**Point defects in crystals that contain selenium: computed defect formation energy and gap between filled and empty levels**

Listed here are the defect formation energy and gap between filled and empty levels of 8 point defects in crystals that contain selenium. All values were obtained from r2SCAN calculations run in VASP.

| crystal | crystal structure | defect | defect formation energy (eV) | gap between filled and empty levels (eV) |
|---|---|---|---|---|
| Mg2SeS | R3m | Mg vacancy (next to 3 S and 1 Se), cell of 31 atoms | 6.1 | 0.359 |
| Cd6TeSe2S3 | Cm | Se vacancy (site 2 of 2), cell of 35 atoms | 3.1 | 1.360 |
| Cd2TeSe | P-4m2 | Cd interstitial, cell of 33 atoms | 2.3 | 0.000 |
| CdCu2GeSe4 | I-42m | Cd vacancy, cell of 31 atoms | 1.9 | 0.000 |
| In2CuAgTe2Se2 | C2 | In-on-Te antisite, cell of 32 atoms | 1.6 | 0.000 |
| Cu2GeSe3 | Cc | Cu-on-Ge antisite, cell of 36 atoms | 0.2 | 0.000 |
| BiSbTe2Se | – | Te-on-Se antisite (next to 3 Sb), sheet, cell of 20 atoms | 0.1 | 0.924 |
| In5AgSe4S4 | P-42m | S-on-Se antisite, cell of 28 atoms | -0.1 | 0.648 |

The 3 crystals that contain copper have a mean gap between filled and empty levels of 0.000 eV. For the remaining crystals it is 0.658 eV. The values of gap between filled and empty levels show no clear dependence on defect formation energy here. Neutral defects are assumed throughout, and atoms added or removed are exchanged with the pure elements.